# Mean nearest-neighbour distance, Poisson's ratio and transverse speed of sound computed for crystals that contain carbon

The data set contains 9 crystals that contain carbon. For each, the mean nearest-neighbour distance, Poisson's ratio and transverse speed of sound were calculated with PET-OMAD-S, using UPET.

```
crystal,mean nearest-neighbour distance (Å),Poisson's ratio,transverse speed of sound (km/s)
Si3SnC4 (R3m),1.91,0.206,5.516
W2Si3C5 (I-4m2),1.92,0.395,2.628
TaNbSi2C4 (P3m1),1.95,0.341,3.342
Li4AlGa3C4 (P-43m),2.12,0.148,5.270
Si5Ge4Sn3C4 (P3m1),2.16,0.290,3.080
Nb4CN (P2_1/m),2.16,0.357,2.823
LiGaC (P6_3/mmc),2.20,0.264,3.371
ZrNb2CN2 (P3m1),2.21,0.287,4.085
HfTa5C6 (P-3m1),2.23,0.265,3.375
```

In this table, the mean nearest-neighbour distance and the Poisson's ratio show no clear relation. Within the table, the mean nearest-neighbour distance is largest for HfTa5C6, at 2.23 Å, and smallest for Si3SnC4, at 1.91 Å.